## Young's modulus, mean nearest-neighbour distance and transverse speed of sound of crystals of space group Ama2

The table below lists the Young's modulus, mean nearest-neighbour distance and transverse speed of sound of 8 crystals of space group Ama2, all calculated with PET-OMat-S in UPET.

```
crystal,Young's modulus (GPa),mean nearest-neighbour distance (Å),transverse speed of sound (km/s)
ScAl2InN4,192.46,1.9598,4.1
Al2Ga2SbAs2P,93.18,2.4747,3.0
TaW2Mo,271.56,2.6335,2.5
ZnIn2S4,46.95,2.4271,2.2
TiZnCu2Se2S2,47.33,2.3392,1.9
In2CuAgSe4,41.63,2.5044,1.7
CdAg2SnSe4,25.97,2.6101,1.3
CuAgHgGeTe4,28.72,2.6450,1.3
```

Most of the time, the crystals whose transverse speed of sound is higher are also the ones whose Young's modulus is higher. This does not hold for ScAl2InN4 and TaW2Mo, though: the transverse speed of sound of ScAl2InN4 is higher (4.1 km/s compared with 2.5 km/s), yet its Young's modulus is lower than that of TaW2Mo (192.46 GPa compared with 271.56 GPa). Looking at the Young's modulus, the two ends are TaW2Mo (271.56 GPa) and CdAg2SnSe4 (25.97 GPa).